# Calculated lattice parameter a and band gap for crystals with the zinc-blende structure that contain selenium

The table lists lattice parameter a and band gap for 6 crystals with the zinc-blende structure that contain selenium. I calculated every value with r2SCAN+D4, running VASP.

| crystal | a (Å) | band gap (eV) |
|---|---|---|
| InSe | 6.489 | 0.0 |
| ZnSe | 5.642 | 1.9 |
| BeSe | 5.150 | 3.1 |
| HgSe | 6.168 | 0.0 |
| CdSe | 6.115 | 1.0 |
| MgSe | 5.920 | 3.4 |

In the series ZnSe 1.9 eV, CdSe 1.0 eV, HgSe 0.0 eV, only one element changes, moving down its group, and the band gap goes down every time. Broadly speaking, a crystal with a larger band gap has a smaller lattice parameter a, but the pattern is not strict. Against this, MgSe has a larger band gap than ZnSe (3.4 eV against 1.9 eV), while its lattice parameter a is larger: 5.920 Å against 5.642 Å.